### Sheets that contain sulfur: effective electron mass and effective hole mass

The effective electron mass and effective hole mass given here for 14 sheets that contain sulfur are results of LDA calculations carried out with SIESTA.

```
crystal             form  electron mass (mₑ)  hole mass (mₑ)
Ga2SeS          2 layers               0.159             2.7
SnS2        single layer               0.354             0.4
HfSeS       single layer               0.349             0.2
In4Te2SeS       2 layers               0.157             1.5
Cu2WS4          2 layers               0.585             0.8
GaInSeS     single layer               0.185             0.3
GeS         single layer               0.149             0.1
PtSnSe2S2   single layer               0.447             0.5
MoS2        single layer               0.471             0.6
GeSn2Se3S3      2 layers               0.322             0.5
SiS2            2 layers               0.258             0.3
HfS2        single layer               0.377             0.2
WS2             3 layers               0.615             0.6
ZrHf2S6         2 layers               0.420             0.2
```

The effective electron mass and the effective hole mass do not appear to be related in any clear way here. A similar effective electron mass does not imply a similar effective hole mass: Ga2SeS and In4Te2SeS have 0.159 mₑ and 0.157 mₑ but 2.7 mₑ and 1.5 mₑ.